Using CP2K with PBE, the band gap, effective hole mass and effective electron mass were computed for 10 crystals of space group R3. The table below summarises the results. The crystal structures had been relaxed with PBEsol before these calculations were made.

| crystal | band gap (eV) | hole mass (mₑ) | electron mass (mₑ) |
|---|---|---|---|
| Li2TaNbSe6 | 0.4 | 0.49 | 0.625 |
| AlFe2BiO6 | 0.7 | 1.60 | 1.604 |
| Li2VBiO6 | 1.2 | 2.05 | 1.112 |
| ScAlGaInS6 | 1.2 | 0.92 | 0.404 |
| Al2GaInS6 | 1.5 | 0.65 | 0.145 |
| YGa2InO6 | 2.4 | 1.81 | 0.283 |
| LiHfTiBiO6 | 2.7 | 2.26 | 0.874 |
| Y2AlGa3In2O12 | 2.7 | 1.95 | 0.304 |
| LaSc2BiO6 | 3.0 | 7.17 | 0.674 |
| Mg2SiGeO6 | 4.6 | 2.26 | 0.402 |

A larger band gap was usually found in the crystals whose effective hole mass was larger. One exception was AlFe2BiO6, whose effective hole mass of 1.60 mₑ was larger than the 0.65 mₑ of Al2GaInS6, while its band gap, 0.7 eV, was smaller than that of Al2GaInS6, 1.5 eV.